# Computed values for films with (101) faces: maximum atomic spin moment and mean nearest-neighbour distance

For 6 films with (101) faces we have calculated the maximum atomic spin moment and mean nearest-neighbour distance with PBE, using Quantum ESPRESSO, and the results are collected in the following table.

```json
[
  {"crystal": "FeAgAu2(101)", "crystal structure": "–", "film": "10 Å, Fe at the surface", "max. spin moment of an atom (μB)": 3.230, "mean nearest-neighbour distance (Å)": 2.78},
  {"crystal": "BaMn2As2(101)", "crystal structure": "I4/mmm", "film": "11.2 Å", "max. spin moment of an atom (μB)": 2.957, "mean nearest-neighbour distance (Å)": 2.57},
  {"crystal": "KFe2As2(101)", "crystal structure": "I4/mmm", "film": "7.2 Å", "max. spin moment of an atom (μB)": 2.233, "mean nearest-neighbour distance (Å)": 2.52},
  {"crystal": "CuRh2(101)", "crystal structure": "I4/mcm", "film": "9.1 Å", "max. spin moment of an atom (μB)": 0.177, "mean nearest-neighbour distance (Å)": 2.49},
  {"crystal": "SrCo2As2(101)", "crystal structure": "I4/mmm", "film": "11.3 Å", "max. spin moment of an atom (μB)": 0.004, "mean nearest-neighbour distance (Å)": 2.46},
  {"crystal": "TiMo2N3(101)", "crystal structure": "–", "film": "8 Å, Ti at the surface", "max. spin moment of an atom (μB)": 0.127, "mean nearest-neighbour distance (Å)": 1.96}
]
```

The mean nearest-neighbour distance tends to follow the maximum atomic spin moment. Crystals whose maximum atomic spin moment is larger mostly show a larger mean nearest-neighbour distance, though not in every case. TiMo2N3(101) is an exception: its maximum atomic spin moment is larger than that of SrCo2As2(101) (0.127 μB against 0.004 μB), yet its mean nearest-neighbour distance is smaller, 1.96 Å against 2.46 Å. The largest mean nearest-neighbour distance in the table belongs to FeAgAu2(101) (2.78 Å), the smallest to TiMo2N3(101) (1.96 Å).